The mean nearest-neighbour distance, formation energy and density of crystals of space group Cm

Calculated with r2SCAN in VASP, the mean nearest-neighbour distance, formation energy and density of 10 crystals of space group Cm are set out below. The mean atomic mass is not a calculated result but follows from the formula.

```
crystal	mean nearest-neighbour distance (Å)	formation energy (eV/atom)	density (g/cm³)	mean atomic mass (u)
Ga3In2Sb4As	2.6178	-0.26	5.6	100.08
TaNbAs4	2.6054	-0.58	8.8	95.59
Al3GaInSb5	2.6826	-0.24	4.8	87.43
Ag4TeSeS4	2.6166	-0.05	6.4	76.63
NbWSi3Ge	2.6401	-0.29	8.3	72.27
Hf2Sn2S5O3	2.1946	-1.59	5.8	66.89
Al8In2Sb2As3P5	2.4360	-0.51	3.7	53.43
Si3Ge2Sn3C4	2.0573	0.51	5.3	52.81
Sc4AsN3	2.1675	-1.65	3.6	37.10
Si5Ge2C3	2.0003	0.16	3.9	32.17
```

At 0.51 eV/atom, the formation energy of Si3Ge2Sn3C4 is the highest in the table. The formation energy of Sc4AsN3, at -1.65 eV/atom, is the lowest. In this table the formation energy and the mean atomic mass show no clear relation. The 3 crystals that contain germanium have a mean formation energy of 0.13 eV/atom, against -0.70 eV/atom for the rest.